We calculated density, mean nearest-neighbour distance and formation energy for 12 crystals that contain cobalt with PBEsol in the unnamed plane-wave code, and the results are collected in the table below.

```
crystal,density (g/cm³),mean nearest-neighbour distance (Å),formation energy (eV/atom)
TiCoIr2 (P4mm),15.08,2.495,-0.2028
CoIr2Sn3 (Cmmm),11.91,2.654,-0.1759
HfCo3 (R-3m),11.87,2.495,-0.2168
Al2CoIr (P4/mmm),10.26,2.498,-0.7753
GaCoCuRu (P4mm),10.04,2.482,0.0456
Co4Pd (C2/m),9.99,2.425,0.0699
Al2CoPd6 (Cm),9.94,2.572,-0.4546
NbCoMo (Ima2),9.57,2.502,-0.0988
Fe4Co3Pd (Im-3m),9.01,2.475,0.0757
CoIr2Si6 (Immm),7.92,2.338,-0.5553
Al5CoNi (R3m),4.34,2.533,-0.2026
Ba2ZnCoS4 (P4/mmm),4.16,2.404,-1.1654
```

The highest formation energy in the table belongs to Fe4Co3Pd, at 0.0757 eV/atom, and the lowest to Ba2ZnCoS4, at -1.1654 eV/atom. There is no obvious pattern connecting density with formation energy in the table. Close density values do not guarantee close formation energy values. Co4Pd and Al2CoPd6 sit at 9.99 g/cm³ and 9.94 g/cm³ for density, but at 0.0699 eV/atom and -0.4546 eV/atom for formation energy.